### Point defects in crystals that contain silicon and their defect formation energy, gap between filled and empty levels and maximum atomic spin moment

This table collects calculated defect formation energy, gap between filled and empty levels and maximum atomic spin moment for 11 point defects in crystals that contain silicon, obtained with PBEsol as implemented in VASP.

\begin{tabular}{lrrrrr}
\hline
crystal & crystal structure & defect & defect formation energy (eV) & gap between filled and empty levels (eV) & max. spin moment of an atom (μB) \\
\hline
Si3N4 & P31c & N interstitial, cell of 29 atoms & 4.8 & 0.5 & 0.337 \\
MgSiN2 & Pna2\_1 & Mg vacancy, cell of 31 atoms & 6.4 & 0.0 & 0.279 \\
Si2CO6 & C2 & C vacancy, cell of 35 atoms & 10.0 & 0.8 & 0.777 \\
Mg2SiGeO6 & R3 & Mg-on-Ge antisite, cell of 40 atoms & 2.7 & 0.0 & 0.159 \\
LiGaSiO4 & C2/m & Li vacancy, cell of 27 atoms & 5.2 & 0.0 & 0.122 \\
SiO2 & C2 & Si vacancy (site 1 of 2), cell of 35 atoms & 5.2 & 0.5 & 0.550 \\
Ba3Si6N4O9 & P3 & N vacancy (site 1 of 2), cell of 43 atoms & 6.2 & 0.0 & 0.093 \\
Mg4SiGeO8 & P3m1 & Mg vacancy (site 2 of 2), cell of 27 atoms & 10.4 & 0.0 & 0.297 \\
Si3Ge3N8 & Cc & Ge vacancy (site 3 of 3), cell of 27 atoms & 8.4 & 0.0 & 0.336 \\
Si2SnN4 & Cc & Sn vacancy, cell of 27 atoms & 7.2 & 0.0 & 0.547 \\
MgZnSiO4 & I2\_12\_12\_1 & Si vacancy, cell of 27 atoms & 14.7 & 0.1 & 0.636 \\
\hline
\end{tabular}

The maximum atomic spin moment ranges from 0.093 μB for the N vacancy in Ba3Si6N4O9 to 0.777 μB for the C vacancy in Si2CO6. On the whole, the maximum atomic spin moment follows the gap between filled and empty levels, with a larger gap between filled and empty levels usually accompanied by a larger maximum atomic spin moment. Compared with the Si vacancy in MgZnSiO4, the N interstitial in Si3N4 has the larger gap between filled and empty levels (0.5 eV against 0.1 eV), but its maximum atomic spin moment, 0.337 μB, is smaller than the 0.636 μB of the Si vacancy in MgZnSiO4.